Below are the volume per atom and isotopically pure lattice thermal conductivity at 300 K of 9 crystals of space group R-3m. All values were calculated with PET-OMat-S using UPET 0.3.1.

```
crystal	volume per atom (Å³)	lattice thermal conductivity at 300 K, single isotopes (W/(m K))
BP	11.79	386.2
B	7.23	152.8
GaAgO2	12.51	18.2
SrHgO2	21.13	8.5
ScGaN2	10.67	8.2
Mg2SeS	19.33	4.7
KYSe2	29.56	3.9
MgPbSe2	25.36	1.2
K4BeP2	32.71	1.1
```

BP comes out on top for isotopically pure lattice thermal conductivity at 300 K with 386.2 W/(m K), while K4BeP2 sits at the bottom with 1.1 W/(m K). As a rough rule here, the larger the volume per atom, the lower the isotopically pure lattice thermal conductivity at 300 K. A case that breaks the pattern is GaAgO2 next to ScGaN2. Its volume per atom is larger, 12.51 Å³ compared with 10.67 Å³, and still its isotopically pure lattice thermal conductivity at 300 K is higher, 18.2 W/(m K) compared with 8.2 W/(m K).